Each row of the table is one of 6 point defects in crystals that contain aluminium, and the columns give the gap between filled and empty levels, maximum shift of a host atom and outward shift of the neighbours. These values were obtained by calculation with r2SCAN in GPAW.

| crystal | crystal structure | defect | gap between filled and empty levels (eV) | max. shift of a host atom (Å) | mean outward shift of neighbours (Å) |
|---|---|---|---|---|---|
| ScAl3N4 | Pm-3m | Al-on-Sc antisite, cell of 32 atoms | 3.01 | 0.08 | -0.1 |
| Al4As3P | R3m | P-on-As antisite (site 1 of 3), cell of 32 atoms | 1.73 | 0.06 | -0.1 |
| Al2SbAs | R3m | Sb-on-Al antisite (next to 3 As and 1 Sb), cell of 28 atoms | 0.82 | 0.34 | 0.3 |
| Al2GaAs3 | P3m1 | As-on-Ga antisite, cell of 24 atoms | 0.20 | 0.18 | 0.1 |
| Al5InAs6 | Cm | As vacancy (site 2 of 6), cell of 23 atoms | 0.00 | 0.93 | -0.1 |
| AlGa4As5 | Cm | As vacancy (site 3 of 5), cell of 29 atoms | 0.00 | 0.70 | -0.2 |

There is a tendency here, though not a strict law. A larger maximum shift of a host atom generally goes with a smaller gap between filled and empty levels. The trend breaks for the Al-on-Sc antisite in ScAl3N4 and the P-on-As antisite in Al4As3P: the Al-on-Sc antisite in ScAl3N4 has a larger maximum shift of a host atom (0.08 Å, against 0.06 Å for the P-on-As antisite in Al4As3P), but the gap between filled and empty levels of the Al-on-Sc antisite in ScAl3N4 is larger, at 3.01 eV against 1.73 eV.